Each of the 14 single layers below was calculated with LDA in Quantum ESPRESSO 7.5, and the table gives the resulting electron affinity and ionisation energy. Structural relaxation was done first, with PBE, and the calculations here were run on the resulting structures.

```
crystal     electron affinity (eV)  ionisation energy (eV)
CaSnO2                        2.21                    4.08
GeSnO2                        2.84                    5.38
GeTe                          3.68                    4.58
GeSe                          3.74                    4.87
GeI2                          4.23                    6.23
CdI2                          4.30                    6.61
Ge2NCl                        4.33                    4.98
SnI2                          4.34                    6.26
Hf3TeSe5                      5.14                    5.54
CrPS4                         5.32                    5.87
Cu2ReBr6                      5.57                    5.77
Cd2FeCoBr8                    5.79                    5.83
GeSnS4                        5.90                    6.74
FeCl3                         7.04                    7.31
```

Crystals with a higher ionisation energy mostly have a larger electron affinity as well, though not in every case. One case against the tendency: CdI2 has an ionisation energy of 6.61 eV and Cu2ReBr6 one of 5.77 eV, but the electron affinity of CdI2 (4.30 eV) is smaller than that of Cu2ReBr6 (5.57 eV). The electron affinity ranges from 2.21 eV for CaSnO2 up to 7.04 eV for FeCl3.